For 12 films that contain iridium, the table gives the surface energy, density of states near the Fermi level and work function as calculated with r2SCAN. The calculations were run in VASP.

```
crystal          crystal structure    film  surface energy (J/m²)  DOS within 0.2 eV of the Fermi level (states/eV per atom)  work function (eV)
BaIrGe(100)                 P4/nmm   6.3 Å                    0.8                                                       0.44                2.38
Ba2IrO4(100)                I4/mmm   4.0 Å                    0.8                                                       0.65                2.62
In2Ir(110)            antifluorite   4.5 Å                    1.1                                                       0.58                4.29
Al3Ir(11-20)                  R-3m   7.2 Å                    1.6                                                       0.48                4.34
IrRu(11-20)                   R-3m   6.7 Å                    3.1                                                       1.23                4.45
ZnGaCuIr(100)                I-4m2   9.5 Å                    1.6                                                       0.32                4.53
Al6Cu3Ir(11-20)               P3m1   8.3 Å                    1.4                                                       0.25                4.72
IrWO4(010)                    Cmmm  13.4 Å                    1.0                                                       0.26                4.72
CdIr4(10-11)                  R-3m   7.1 Å                    2.2                                                       1.19                4.83
NiIrSi2(100)                Pmn2_1   5.2 Å                    2.1                                                       0.41                4.89
IrW(001)                      Pmma   9.6 Å                    2.7                                                       0.83                5.15
PdIr5(10-10)                 P-3m1   9.4 Å                    2.8                                                       1.11                5.25
```

As a general tendency, the surface energy and the work function rise together: crystals whose surface energy is higher usually have a larger work function. One exception is IrRu(11-20) compared with NiIrSi2(100): its surface energy is higher, 3.1 J/m² against 2.1 J/m², but its work function of 4.45 eV is smaller than the 4.89 eV of NiIrSi2(100).